The table lists the change in volume per atom and distance to the site's neighbours of 8 point defects in crystals that contain silicon, calculated with PBE in Quantum ESPRESSO.

```json
[
  {"crystal": "RuSi", "crystal structure": "P2_13", "defect": "6.25% Re", "change in volume (%)": 0.36, "mean distance to neighbours (Å)": 2.7193},
  {"crystal": "ZrHfSi2O8", "crystal structure": "I-4m2", "defect": "Al-doped, cell of 36 atoms", "change in volume (%)": 1.21, "mean distance to neighbours (Å)": 1.7451},
  {"crystal": "LaSi", "crystal structure": "Cmcm", "defect": "6.25% Zr", "change in volume (%)": -1.98, "mean distance to neighbours (Å)": 3.3838},
  {"crystal": "NiMoSi", "crystal structure": "half-Heusler", "defect": "25% Co", "change in volume (%)": -0.70, "mean distance to neighbours (Å)": 2.4068},
  {"crystal": "RhSi", "crystal structure": "P2_13", "defect": "Ga-doped, cell of 32 atoms", "change in volume (%)": 0.71, "mean distance to neighbours (Å)": 2.5902},
  {"crystal": "MoSi2", "crystal structure": "Fmmm", "defect": "Nb-doped, +0.75% biaxial strain in the (110) plane, cell of 27 atoms", "change in volume (%)": 0.35, "mean distance to neighbours (Å)": 2.6505},
  {"crystal": "SiPbC2", "crystal structure": "P3m1", "defect": "6.25% N", "change in volume (%)": 0.04, "mean distance to neighbours (Å)": 1.7547},
  {"crystal": "Si7GeSn2", "crystal structure": "Cm", "defect": "14.3% B", "change in volume (%)": -8.35, "mean distance to neighbours (Å)": 2.1850}
]
```

At 3.3838 Å, the distance to the site's neighbours of LaSi with 6.25% Zr is the largest in the table. At 1.7451 Å, that of Al-doped ZrHfSi2O8 is the smallest. The table shows no clear relation between change in volume per atom and distance to the site's neighbours.